### Computed onset of strong absorption, median optical transition energy and refractive index at 193 nm of selected crystals that contain indium

We calculated the onset of strong absorption, median optical transition energy and refractive index at 193 nm of 9 crystals that contain indium with r2SCAN (shifted to the HSE06 gap), using VASP 6.6.1. The table shows the results. The mean atomic mass was not calculated with the method above. It follows from the chemical formula.

```
crystal      structure  onset of absorption above 10 per μm (eV)  mean atomic mass (u)  median optical transition energy (eV)  refractive index at 193 nm
In6FeOs         Pmn2_1                                      1.46                 116.9                                   3.43                         1.1
In12FeOs3         Amm2                                      1.46                 125.3                                   3.48                         1.2
In3Os         P4_2/mnm                                      1.47                 133.7                                   3.60                         1.2
Ga2InAgS4         I4/m                                      1.83                  61.3                                   5.07                         2.1
In4Cu4Se5S3       Imm2                                      2.14                  75.3                                   5.14                         2.6
In4Cu4SeS7        Imm2                                      2.44                  63.6                                   5.80                         2.5
CuInS2           P-4m2                                      2.52                  60.6                                   5.95                         2.5
Sc2In2N3F3          C2                                      3.68                  41.9                                   6.96                         2.0
TaNbIn2O8           P2                                      5.41                  52.6                                   9.25                         2.8
```

Among these crystals, the refractive index at 193 nm is highest for TaNbIn2O8 (2.8) and lowest for In6FeOs (1.1). As a tendency, the refractive index at 193 nm increases with the median optical transition energy, so crystals with a higher median optical transition energy mostly show a higher refractive index at 193 nm. Compared with In4Cu4Se5S3, Sc2In2N3F3 has a higher median optical transition energy (6.96 eV against 5.14 eV) but a lower refractive index at 193 nm (2.0 against 2.6), which runs against the trend. For the 3 crystals that contain osmium, the mean refractive index at 193 nm comes to 1.2. The remaining crystals have a mean of 2.4.